Worked example: band gap, lattice parameter c, maximum zone-centre phonon frequency without LO shift and mean nearest-neighbour distance of crystals with the rutile structure

This table gives calculated values of band gap, lattice parameter c, maximum zone-centre phonon frequency without LO shift and mean nearest-neighbour distance for 7 crystals with the rutile structure. The calculations were done with LDA in the unnamed plane-wave code.

| crystal | band gap (eV) | c (Å) | max. phonon at Γ, no LO shift (cm⁻¹) | mean nearest-neighbour distance (Å) |
|---|---|---|---|---|
| SiO2 | 5.8 | 2.662 | 946.2 | 1.7539 |
| CeO2 | 2.2 | 3.592 | 653.6 | 2.2239 |
| TiO2 | 1.9 | 2.917 | 817.2 | 1.9280 |
| SnO2 | 1.2 | 3.191 | 755.0 | 2.0440 |
| MoO2 | 0.0 | 2.673 | 735.0 | 1.9424 |
| RuO2 | 0.0 | 3.074 | 742.0 | 1.9177 |
| PbO2 | 0.0 | 3.391 | 637.7 | 2.1460 |

In most cases, a crystal whose mean nearest-neighbour distance is larger has a lower maximum zone-centre phonon frequency without LO shift. Compared with PbO2, CeO2 has the larger mean nearest-neighbour distance (2.2239 Å against 2.1460 Å), yet its maximum zone-centre phonon frequency without LO shift of 653.6 cm⁻¹ is higher than the 637.7 cm⁻¹ of PbO2. The maximum zone-centre phonon frequency without LO shift ranges from 637.7 cm⁻¹ for PbO2 up to 946.2 cm⁻¹ for SiO2.